We calculated the surface energy, density of states near the Fermi level and work function of 18 films with (11-20) faces that contain nitrogen with LDA, using VASP 6.6.1, and collected the results in the table.

```
crystal           crystal structure    film  surface energy (J/m²)  DOS within 0.2 eV of the Fermi level (states/eV per atom)  work function (eV)
TiMoN2(11-20)                 P-6m2   7.1 Å                   2.67                                                        0.8                4.31
HfMoCN(11-20)                  P3m1   4.4 Å                   3.15                                                        0.8                4.09
TiVCN(11-20)                    R3m   5.8 Å                   3.35                                                        0.6                4.23
TiMo3C2N2(11-20)              P-3m1   5.7 Å                   3.38                                                        0.6                4.18
HfWN2(11-20)                  P-6m2   7.3 Å                   2.85                                                        0.5                4.45
Ti3NbN4(11-20)                 R-3m   7.4 Å                   3.13                                                        0.5                3.58
TaNbN2(11-20)                 P-6m2   7.3 Å                   3.49                                                        0.5                4.48
WMoN2(11-20)                   P3m1   4.3 Å                   1.79                                                        0.5                3.91
HfTiTaN3(11-20)                P3m1   9.2 Å                   2.94                                                        0.5                3.76
WN(11-20)                   WC type  10.0 Å                   2.30                                                        0.5                4.76
RuWN2(11-20)                   P3m1   4.2 Å                   1.90                                                        0.5                4.31
MoN(11-20)                 P6_3/mmc   4.2 Å                   2.90                                                        0.5                4.34
NbW2CN2(11-20)                P-6m2   7.2 Å                   3.44                                                        0.5                4.79
NbN(11-20)                  WC type  10.2 Å                   3.39                                                        0.5                4.32
Ti2CN(11-20)                   R-3m   8.9 Å                   3.74                                                        0.4                3.97
TaWN2(11-20)                   P3m1   6.0 Å                   1.66                                                        0.4                4.17
NbAlN2(11-20)                 P-3m1   7.2 Å                   2.92                                                        0.3                3.96
AlInSbN(11-20)                  R3m   5.8 Å                   0.59                                                        0.2                4.85
```

In this table, work function and surface energy show no clear relation.